**Films that contain tin: ionisation energy, electron affinity and minimum direct gap**

This table shows the ionisation energy, electron affinity and minimum direct gap of 6 films that contain tin. None of the values is measured: all were calculated in VASP 6.6.1 with PBE+rVV10L. The crystal structures were relaxed beforehand with PBE, a different method from the one used for these values.

| crystal | crystal structure | film | ionisation energy (eV) | electron affinity (eV) | minimum direct gap (eV) |
|---|---|---|---|---|---|
| SnPb4Te2Se3(11-20) | R3m | 8.9 Å | 4.739 | 3.81 | 0.99 |
| HfSnO4(001) | P2/c | 7.9 Å | 5.967 | 3.88 | 2.09 |
| Ge2Sn3C(11-20) | P3m1 | 4.1 Å | 4.495 | 4.08 | 0.61 |
| SnGeSiC(11-20) | P3m1 | 7.5 Å | 4.588 | 4.44 | 0.15 |
| TiSnS4(110) | Imma | 10.2 Å | 6.287 | 5.43 | 0.86 |
| SnO2(100) | Pbcn | 9.6 Å | 7.921 | 6.94 | 1.06 |

Crystals with a higher ionisation energy tend to have a larger minimum direct gap as well. We should not read too much into this tendency. For SnGeSiC(11-20) the ionisation energy is 4.588 eV and for Ge2Sn3C(11-20) it is 4.495 eV, so SnGeSiC(11-20) has the higher ionisation energy. Its minimum direct gap, however, is smaller, at 0.15 eV against 0.61 eV.